Computed values of net spin moment per atom and work function in films with (110) faces

Below are net spin moment per atom and work function for 14 films with (110) faces. Every value is a calculated result. The calculations used LDA and were run in SIESTA 5.4.2. PBE was used for an earlier relaxation of the crystal structures.

| crystal | crystal structure | film | net moment per atom (μB) | work function (eV) |
|---|---|---|---|---|
| FeNiPt2(110) | P4/mmm | 5.8 Å | 1.141 | 5.29 |
| Ti2CrN3(110) | I4/mmm | 6.3 Å | 0.421 | 3.49 |
| CoNi2Cu(110) | P4mm | 7.1 Å | 0.730 | 4.71 |
| FeCoNi2B2(110) | Fmm2 | 5.4 Å | 0.608 | 4.65 |
| Fe2CoPd(110) | P4/mmm | 7.8 Å | 1.964 | 4.76 |
| MnNi2Sn(110) | Heusler | 4.3 Å | 1.118 | 4.47 |
| MnAlAu2(110) | Heusler | 9.0 Å | 1.029 | 4.86 |
| MnNiAs(110) | half-Heusler | 10.0 Å | 1.328 | 4.52 |
| CoNi3B2(110) | Fmm2 | 7.3 Å | 0.136 | 4.88 |
| Fe3Co2Pt(110) | P4/mmm | 5.9 Å | 2.085 | 4.92 |
| Ni3Pt(110) | C2/m | 8.8 Å | 0.627 | 5.10 |
| FeHgPt2(110) | P4/mmm | 6.1 Å | 0.947 | 4.89 |
| FeNi(110) | P4/nmm | 5.3 Å | 1.745 | 4.62 |
| Fe2NiNO(110) | I4mm | 7.9 Å | 1.406 | 4.71 |

The largest work function in the table is that of FeNiPt2(110), 5.29 eV. The smallest is that of Ti2CrN3(110), 3.49 eV. Knowing the work function of a crystal in this table says little about its net spin moment per atom. Compare MnAlAu2(110) with Fe3Co2Pt(110). Their work function values, 4.86 eV and 4.92 eV, are nearly the same. Their net spin moment per atom values, 1.029 μB and 2.085 μB, are clearly different.